I ran PBE calculations in VASP for 12 crystals that contain lutetium, and the table gives the resulting volume per atom, maximum atomic spin moment and formation energy.

```
crystal	structure	volume per atom (Å³)	max. spin moment of an atom (μB)	formation energy (eV/atom)
Lu5In4Ni2	Pbam	22.24	0.00	-0.522
LiLu4Mn3Sn4	Cm	21.28	3.41	-0.348
Lu2V3Ge4	P2_1/c	16.81	0.00	-0.583
LuAl2Ni3	P6/mmm	14.56	0.00	-0.597
LuMn6GaGe5	P6mm	14.40	2.07	-0.282
Lu3GaCo6Ni2	P6_3/mmc	14.27	1.19	-0.335
LuAl7Fe5	Imm2	14.25	2.20	-0.397
LuCr4Si2	Pnnm	14.12	0.00	-0.338
LuNi5Sn	Pnma	13.98	0.00	-0.376
LuCo9Si4	I4/mcm	11.98	0.94	-0.476
Lu3Co11B4	P6/mmm	11.54	1.58	-0.402
LuCoB4	Pbam	9.12	0.00	-0.633
```

Of all the crystals in the table, Lu5In4Ni2 came out with the largest volume per atom, 22.24 Å³, while LuCoB4 came out with the smallest volume per atom, 9.12 Å³. I could not see any clear link between the volume per atom and the formation energy in these results.

For the 4 crystals that contain cobalt, the volume per atom averaged 11.73 Å³, compared with 16.45 Å³ for the remaining ones. With almost equal volume per atom, 14.56 Å³ for LuAl2Ni3 and 14.40 Å³ for LuMn6GaGe5, the two still differed clearly in formation energy, -0.597 eV/atom against -0.282 eV/atom.

Calculations of this kind did not show whether all of these crystals can be made, and some of them exist only on paper.